The table lists band gap and effective hole mass for 6 crystals of space group C2/m, calculated with rev-vdW-DF2 in Quantum ESPRESSO 7.5. The column for mean atomic mass is computed from the formula alone.

| crystal | band gap (eV) | mean atomic mass (u) | hole mass (mₑ) |
|---|---|---|---|
| FeTe2C2N2 | 0.7 | 51.87 | 1.973 |
| ZnSn3O4 | 0.7 | 60.69 | 1.196 |
| Sn3Se2S4 | 0.6 | 71.37 | 0.463 |
| ZrSeS | 0.5 | 67.42 | 0.368 |
| GeP | 0.4 | 51.80 | 0.283 |
| In2TeSe | 0.4 | 109.05 | 0.225 |

Crystals with a larger band gap tend to have a larger effective hole mass as well.